**Computed density of states near the Fermi level and distance to the site's neighbours of selected point defects in crystals that contain copper**

Below are the density of states near the Fermi level and distance to the site's neighbours of 9 point defects in crystals that contain copper. None of these values is measured: each was calculated with PBE, using GPAW.

```
crystal    crystal structure                                           defect  DOS within 0.4 eV of the Fermi level (states/eV per atom)  mean distance to neighbours (Å)
CaLiCu4                 Cmmm  25% Zr, +0.5% biaxial strain in the (100) plane                                                       0.50                             3.15
Al5Cu2Ag5               P3m1                                         6.67% Pb                                                       0.31                             3.24
ZnAl4Cu                 I422                       Li-doped, cell of 24 atoms                                                       0.28                             2.65
Al5CuWMo              P4/mmm                       Pd-doped, cell of 32 atoms                                                       0.27                             2.74
ZrCuSiAs              P4/nmm                       Hf-doped, cell of 32 atoms                                                       0.20                             2.79
Cu                       fcc                       Ni-doped, cell of 27 atoms                                                       0.31                             2.56
CuAsS                   Pnma                       Ag-doped, cell of 24 atoms                                                       0.11                             2.53
ZnCuSe2                  R3m                       Ga-doped, cell of 28 atoms                                                       0.43                             2.48
CuAg2Sn                 Pmm2                                           25% Au                                                       0.28                             2.95
```

The density of states near the Fermi level and the distance to the site's neighbours do not appear to be related in any clear way for these crystals. At the top of the range for distance to the site's neighbours is Al5Cu2Ag5 with 6.67% Pb, with 3.24 Å. At the bottom is Ga-doped ZnCuSe2, with 2.48 Å.